Films with (110) faces that contain copper: density of states near the Fermi level, work function and surface energy

The table lists the density of states near the Fermi level, work function and surface energy of 11 films with (110) faces that contain copper, calculated with PBEsol in VASP.

```
crystal,crystal structure,film,DOS within 0.2 eV of the Fermi level (states/eV per atom),work function (eV),surface energy (J/m²)
LiInCuAu(110),F-43m,6.6 Å,0.31,3.893,0.9
HfCu(110),CsCl type,4.5 Å,1.48,3.975,1.9
In6CuAg(110),C2/m,3.9 Å,0.47,4.194,0.6
TiAl2Cu(110),P4/mmm,8.1 Å,0.58,4.243,1.6
TiAlCoCu(110),P4mm,6.0 Å,0.64,4.282,1.9
TiCu2AgW(110),I4mm,5.7 Å,1.22,4.316,2.1
Ti2AlCu(110),Pmmm,9.2 Å,1.08,4.377,1.9
CrFeNiCu(110),P4mm,3.4 Å,1.14,4.653,2.5
NiCu2Ag(110),P4mm,5.7 Å,0.79,4.814,1.7
CoCuPt2(110),Pmmm,8.6 Å,1.04,5.285,1.9
CuIr(110),P4/mmm,15.0 Å,1.61,5.288,2.5
```

A higher surface energy generally went together with a higher density of states near the Fermi level. One exception was CrFeNiCu(110): its surface energy was higher than that of HfCu(110) (2.5 J/m² against 1.9 J/m²), yet its density of states near the Fermi level was lower (1.14 states/eV per atom against 1.48 states/eV per atom).